Volume per atom and density of crystals of three elements

The table below lists volume per atom and density for 12 crystals of three elements. All values were calculated with rVV10 in VASP 6.6.1.

| crystal | volume per atom (Å³) | density (g/cm³) |
|---|---|---|
| ZnCoTe2 (P-4m2) | 26.1 | 6.0 |
| GeBi4Te7 (P-3m1) | 35.0 | 7.1 |
| AlBP2 (P3m1) | 15.4 | 2.7 |
| Pb3I5Br (P3m1) | 42.0 | 5.9 |
| VCrP2 (Imm2) | 13.1 | 5.2 |
| SiSeS (P3m1) | 20.5 | 3.8 |
| BeSnS2 (P-6m2) | 24.7 | 3.2 |
| NbTeSe (P-3m1) | 25.5 | 6.5 |
| CdSb4Te7 (P-3m1) | 33.5 | 6.2 |
| HfPdS4 (P2/m) | 20.8 | 5.5 |
| Y2Ge2O5 (P-3m1) | 15.1 | 4.9 |
| VSnS4 (P-3m1) | 20.9 | 4.0 |

At the two ends of the density range sit GeBi4Te7, with 7.1 g/cm³, and AlBP2, with 2.7 g/cm³. The volume per atom and the density broadly rise together: where the volume per atom is larger, the density is mostly higher.

BeSnS2 and VCrP2 go against this trend: BeSnS2 has the larger volume per atom of the two (24.7 Å³ against 13.1 Å³), yet its density is lower (3.2 g/cm³ against 5.2 g/cm³). We see the same departure for Pb3I5Br compared with NbTeSe. The volume per atom is larger for Pb3I5Br (42.0 Å³ against 25.5 Å³), yet the density is lower for Pb3I5Br (5.9 g/cm³ against 6.5 g/cm³). Dividing the mean atomic mass by the volume per atom gives the density. For mass in u and volume in Å³, a factor of 1.6605 converts the result to g/cm³. The 4 crystals that contain tellurium have a mean density of 6.5 g/cm³, compared with 4.4 g/cm³ for the rest.